### Data set of effective hole mass, effective electron mass and minimum direct gap for crystals of space group R3m

Here you will find calculated values of the effective hole mass, effective electron mass and minimum direct gap for 6 crystals of space group R3m. The calculations were done with BLYP in SIESTA 5.4.2. All crystal structures in this set come from an earlier relaxation with PBEsol.

```json
[
  {"crystal": "SiC", "hole mass (mₑ)": 0.65, "electron mass (mₑ)": 0.37, "minimum direct gap (eV)": 3.546},
  {"crystal": "AlB3P2N2", "hole mass (mₑ)": 0.43, "electron mass (mₑ)": 0.43, "minimum direct gap (eV)": 1.275},
  {"crystal": "YSc3Ga3N7", "hole mass (mₑ)": 0.61, "electron mass (mₑ)": 0.40, "minimum direct gap (eV)": 1.187},
  {"crystal": "YSc3In3N7", "hole mass (mₑ)": 0.44, "electron mass (mₑ)": 0.50, "minimum direct gap (eV)": 1.397},
  {"crystal": "Ti2NiPtGe2", "hole mass (mₑ)": 1.01, "electron mass (mₑ)": 2.65, "minimum direct gap (eV)": 1.250},
  {"crystal": "AlB4As4N", "hole mass (mₑ)": 0.32, "electron mass (mₑ)": 0.45, "minimum direct gap (eV)": 1.353}
]
```

- SiC has the largest minimum direct gap in this set, 3.546 eV, while YSc3Ga3N7 has the smallest, 1.187 eV.
- The effective electron mass does not follow the minimum direct gap in any clear way here.
- With a minimum direct gap of 1.275 eV for AlB3P2N2 and 1.250 eV for Ti2NiPtGe2, the two are close in this respect. Their effective electron mass, however, differs clearly, at 0.43 mₑ against 2.65 mₑ.